Crystals of space group Cm: net spin moment per atom and degree of spin polarisation near the Fermi level

Values of net spin moment per atom and degree of spin polarisation near the Fermi level for 15 crystals of space group Cm are given below. They were computed with Quantum ESPRESSO using PBE.

```
crystal    net moment per atom (μB)  degree of spin polarisation (%)
MnFe5Co                        2.13                               41
Fe2CoNi                        1.88                               64
FeNi                           1.66                               58
MnCoPd2                        1.58                               60
FeCoPd2                        1.39                               67
MnFe2CoB2                      0.92                               18
MnFeSb2O6                      0.84                               56
Mn2BiSbO6                      0.80                              100
CoPd2Pt                        0.75                               57
FeRuBi2O6                      0.58                               76
BeCu3O4                        0.30                               13
CoCu4Ag                        0.26                               66
MgCuO2                         0.25                               78
NiCu2Ru                        0.15                               26
Y3TiO6                         0.10                               72
```

In this table, degree of spin polarisation near the Fermi level does not follow net spin moment per atom in any clear way. The highest degree of spin polarisation near the Fermi level in the table is that of Mn2BiSbO6 (100 %), the lowest that of BeCu3O4 (13 %).